**Table of mean nearest-neighbour distance, ionisation energy, electron affinity and surface energy for films that contain bismuth**

The table holds calculated mean nearest-neighbour distance, ionisation energy, electron affinity and surface energy. It covers 16 films that contain bismuth. The calculations used PBE in VASP.

```
crystal	crystal structure	film	mean nearest-neighbour distance (Å)	ionisation energy (eV)	electron affinity (eV)	surface energy (J/m²)
Bi4AsTe4I(010)	C2/m	8.7 Å	2.9103	4.909	4.53	0.3
Li2NbBiO6(11-20)	R-3	7.9 Å	1.9501	7.029	6.06	0.9
NaBiO2(001)	C2/c	9.6 Å	2.1860	4.538	2.62	0.3
Bi2SeO2(101)	I4/mmm	3.7 Å	2.2993	5.145	3.44	0.3
TaBiO4(110)	I4_1/amd	5.3 Å	1.9266	7.463	4.36	0.5
TlBiSe2(11-20)	R-3m	8.6 Å	2.8514	4.700	3.52	0.2
CsBiF6(11-20)	R-3	4.1 Å	2.1580	9.355	6.19	0.1
SrAuBi(11-20)	P6_3/mmc	9.8 Å	2.9489	3.825	3.50	0.5
AlBiO3(100)	C2/m	11.8 Å	1.9663	5.884	3.40	0.2
NaBiF4(11-20)	R-3m	4.1 Å	2.2237	6.865	2.48	0.2
AgBiS(010)	Pnma	4.4 Å	2.4569	5.042	4.55	0.2
BiSb3Te4S2(010)	Cm	4.2 Å	2.6551	5.082	3.61	0.1
PtBiTe(001)	P2_13	6.8 Å	2.7103	4.514	4.30	0.4
BiVO4(110)	I4_1/amd	5.2 Å	1.8119	7.736	4.54	0.4
AlGaBiAs(11-20)	R3m	8.6 Å	2.5568	4.537	3.93	0.3
Rb3Bi(0001)	P6_3/mmc	11.6 Å	3.8395	2.186	2.12	0.1
```

There is a negative tendency. Where the ionisation energy is higher, the mean nearest-neighbour distance is mostly smaller. An exception: BiSb3Te4S2(010) has a higher ionisation energy than NaBiO2(001) (5.082 eV against 4.538 eV). Its mean nearest-neighbour distance is larger all the same (2.6551 Å against 2.1860 Å). The tendency also fails for Bi4AsTe4I(010) compared with AlGaBiAs(11-20). Bi4AsTe4I(010) has the higher ionisation energy (4.909 eV against 4.537 eV). Its mean nearest-neighbour distance is nevertheless larger (2.9103 Å against 2.5568 Å). Rb3Bi(0001) has the largest mean nearest-neighbour distance in the table, 3.8395 Å. BiVO4(110) has the smallest mean nearest-neighbour distance, 1.8119 Å.